This entry collects densities for 9 crystals of space group Amm2. The values come from PBE calculations carried out in GPAW. Unlike the other columns, the mean atomic mass is fixed by the formula and was not calculated.

| crystal | mean atomic mass (u) | density (g/cm³) |
|---|---|---|
| TiVSi4 | 35.2 | 4.24 |
| Ti3Nb2VN6 | 38.7 | 6.54 |
| Zr3TiS8 | 48.2 | 3.97 |
| Ba2CaSn3O9 | 54.3 | 6.37 |
| Hf3GeO8 | 61.3 | 9.09 |
| Sc3Zr3FeTe2 | 80.0 | 6.22 |
| Mn3CuAu2Sn2 | 107.5 | 10.54 |
| Zr3Ta3In4 | 127.6 | 9.99 |
| CdSn2Pb3Te6 | 144.8 | 7.20 |

The density ranges from 3.97 g/cm³ for Zr3TiS8 to 10.54 g/cm³ for Mn3CuAu2Sn2. The density and the mean atomic mass tend to go up and down together across the table. Compare Sc3Zr3FeTe2 and Ti3Nb2VN6: the mean atomic mass is higher for Sc3Zr3FeTe2 (80.0 u as opposed to 38.7 u), yet the density of Sc3Zr3FeTe2 is lower, at 6.22 g/cm³ against 6.54 g/cm³. Density is mean atomic mass over volume per atom. For Sc3Zr3FeTe2 the volume per atom is 21.349 Å³ and for Ti3Nb2VN6 it is 9.820 Å³, and this difference outweighs the heavier atoms of Sc3Zr3FeTe2, which is why Sc3Zr3FeTe2 is the less dense of the pair. The 3 crystals that contain titanium have a mean density of 4.92 g/cm³. For the remainder the mean is 8.23 g/cm³.